The values of volume per atom and minimum optical phonon frequency shown here for 17 crystals that contain oxygen come from rigid-ion Morse calculations carried out in LAMMPS 22 Jul 2025. The column for mean atomic mass is derived from the formula alone and is not a calculated result.

```
crystal              volume per atom (Å³)  mean atomic mass (u)  min. optical phonon at Γ (cm⁻¹)
Ba3TiSn2O9 (P4/mmm)                 13.64                  56.1                             89.7
Ba2ZrTiO6 (Fm-3m)                   13.71                  51.0                            121.1
BaSrGe2O6 (Fm-3m)                   11.63                  46.6                            149.8
BaAl2SnO6 (R32)                     11.06                  40.6                           −174.3
Zr3GeO8 (Immm)                      11.97                  39.5                            132.0
TiZn2SnO6 (C2/m)                    12.09                  39.3                            106.9
SrCaTiSnO6 (Pmmm)                   12.45                  39.0                           −128.7
ZrGeO4 (Pmmn)                       10.93                  38.0                           −181.4
MgZn5O6 (R3)                        11.70                  37.3                            115.2
Ca3Zr2O7 (I4/mmm)                   14.34                  34.6                            −97.9
SrCa3O4 (C2/m)                      14.39                  34.0                            134.9
Ca2ZrTiO6 (P4mm)                    12.75                  31.5                           −187.3
CrFeO3 (R32)                         9.67                  31.2                            222.6
ZrSi2GeO8 (C2/m)                     9.64                  29.0                           −229.9
TiSiO4 (Pmmm)                        9.39                  23.3                           −122.8
Mg5CoO6 (P3m1)                      12.05                  23.0                             69.9
SiO2 (P3_221)                       12.68                  20.0                            166.2
```

In this set, ZrSi2GeO8 has the lowest minimum optical phonon frequency, at −229.9 cm⁻¹, and CrFeO3 the highest minimum optical phonon frequency, at 222.6 cm⁻¹. Across these crystals, the volume per atom and the minimum optical phonon frequency do not appear to be related in any obvious way. The volume per atom of Ca3Zr2O7 and of SrCa3O4 is nearly identical, at 14.34 Å³ and 14.39 Å³, yet the minimum optical phonon frequency is −97.9 cm⁻¹ for Ca3Zr2O7 and 134.9 cm⁻¹ for SrCa3O4.

As is usual, the table gives imaginary phonon frequencies as negative values. Any structure with such a value is not stable in this form.